## Calculated density, band gap and volume per atom, crystals of four elements

The density, band gap and volume per atom given here for 17 crystals of four elements came from PBE+D3(BJ) calculations run in the unnamed code. The column of mean atomic mass was derived from the chemical formula alone and was not calculated.

```
crystal      structure  density (g/cm³)  mean atomic mass (u)  band gap (eV)  volume per atom (Å³)
LaRuAsO         P4/nmm             7.74                    83            0.0                 17.75
LaTaNO2           Imma             9.25                    73            0.0                 13.13
ZnGaSiH           P3m1             4.46                    41            0.0                 15.28
Cu2ZnSnS4          I-4             4.65                    55            0.1                 19.62
BaAlSiH           P3m1             3.94                    48            0.7                 20.37
BaMgSbF         P4/nmm             4.94                    76            1.2                 25.41
Cs2AgBiBr6       Fm-3m             4.88                   106            1.2                 36.12
BaMgAsF         P4/nmm             4.67                    64            1.6                 22.71
BaMgPF          P4/nmm             4.06                    53            1.8                 21.66
Na2AgAsF6        Fm-3m             3.37                    34            1.9                 16.89
HgC2S2N2          C2/m             3.78                    45            2.2                 19.87
Na2AgAsF6         I4mm             3.31                    34            2.4                 17.22
InMoSbO6      P2_12_12             5.65                    48            2.4                 13.99
Zn2H10C8O11         P1             2.21                    13            2.6                 10.02
H18C8N4O5           C2             1.43                     7            3.7                  8.28
H7C2SN              Cc             1.24                     7            3.7                  9.42
BH8C2N             P-1             0.99                     5            5.4                  7.95
```

In most pairs of crystals, the one with the larger volume per atom also had the higher mean atomic mass. An example that did not follow was HgC2S2N2 against LaTaNO2. The volume per atom was 19.87 Å³ for HgC2S2N2 and 13.13 Å³ for LaTaNO2, yet the mean atomic mass of HgC2S2N2 (45 u) was lower than that of LaTaNO2 (73 u). BaMgPF compared with LaRuAsO is an exception too. Although the volume per atom of BaMgPF is larger (21.66 Å³ against 17.75 Å³), its mean atomic mass is lower: 53 u against 83 u.

Calculations of this kind do not show whether a crystal can be made, and some of the crystals here exist only on paper.